**Calculated work function and surface energy for films with (0001) faces**

Listed are 12 films with (0001) faces with their work function and surface energy, as calculated with PBEsol in Quantum ESPRESSO 7.5.

```json
[
  {"crystal": "B(0001)", "crystal structure": "R-3m", "film": "4.2 Å", "work function (eV)": 5.2, "surface energy (J/m²)": 3.585},
  {"crystal": "CoNi3(0001)", "crystal structure": "P6_3/mmc", "film": "4.0 Å", "work function (eV)": 5.2, "surface energy (J/m²)": 2.295},
  {"crystal": "Ta2Co9Mo(0001)", "crystal structure": "R-3m", "film": "12.3 Å", "work function (eV)": 5.1, "surface energy (J/m²)": 3.161},
  {"crystal": "Ag3Au(0001)", "crystal structure": "P6_3/mmc", "film": "4.7 Å", "work function (eV)": 4.9, "surface energy (J/m²)": 0.983},
  {"crystal": "Cu(0001)", "crystal structure": "P6_3/mmc", "film": "6.2 Å", "work function (eV)": 4.9, "surface energy (J/m²)": 1.658},
  {"crystal": "InMo3Te3(0001)", "crystal structure": "P6_3/m", "film": "4.6 Å", "work function (eV)": 4.5, "surface energy (J/m²)": 0.931},
  {"crystal": "MoSn2(0001)", "crystal structure": "P6_222", "film": "4.9 Å", "work function (eV)": 4.3, "surface energy (J/m²)": 1.295},
  {"crystal": "MoSi2(0001)", "crystal structure": "P6_222", "film": "11.0 Å", "work function (eV)": 4.3, "surface energy (J/m²)": 2.294},
  {"crystal": "W4Mo(0001)", "crystal structure": "R-3m", "film": "4.6 Å", "work function (eV)": 4.0, "surface energy (J/m²)": 3.856},
  {"crystal": "TaMo4(0001)", "crystal structure": "R-3m", "film": "4.6 Å", "work function (eV)": 3.9, "surface energy (J/m²)": 3.163},
  {"crystal": "V2O3(0001)", "crystal structure": "R-3c", "film": "7.1 Å", "work function (eV)": 3.3, "surface energy (J/m²)": 1.870},
  {"crystal": "Zr2Ta3(0001)", "crystal structure": "R-3m", "film": "4.9 Å", "work function (eV)": 3.2, "surface energy (J/m²)": 2.014}
]
```

Ta2Co9Mo(0001) and TaMo4(0001) match closely in surface energy, at 3.161 J/m² and 3.163 J/m², while their work function values, 5.1 eV and 3.9 eV, are clearly apart. Across these crystals, the surface energy gives no clear indication of the work function.